For 10 point defects in crystals that contain aluminium, I calculated distance to the site's neighbours and density of states near the Fermi level with r2SCAN in GPAW, and the table collects them.

```
crystal    crystal structure                                         defect  mean distance to neighbours (Å)  DOS within 0.4 eV of the Fermi level (states/eV per atom)
Ti2TaAlC2             P6_3mc                                         25% Nb                             2.15                                                       0.31
Cr2AlB2                 Cmmm                                          25% V                             2.19                                                       0.66
Al2InPN2                P3m1                     Ge-doped, cell of 24 atoms                             2.32                                                       0.16
Nb2Al3Cu            P6_3/mmc                                         25% Pd                             2.52                                                       0.35
Al5Cu                  P-3m1                     Au-doped, cell of 24 atoms                             2.75                                                       0.38
Nb2AlCu                 Pmmm  25% Zn, +1% biaxial strain in the (001) plane                             2.83                                                       0.55
V2AlC               P6_3/mmc                     In-doped, cell of 32 atoms                             2.85                                                       0.56
NbAl10W                 P312                                         10% Cd                             2.88                                                       0.43
Nb3Al                  Pm-3n                                         25% Mg                             2.97                                                       1.20
BaAl4                 I4/mmm                                          20% K                             3.56                                                       0.24
```

Density of states near the Fermi level and distance to the site's neighbours show no clear relation here. BaAl4 with 20% K has the largest distance to the site's neighbours here (3.56 Å), and Ti2TaAlC2 with 25% Nb the smallest (2.15 Å).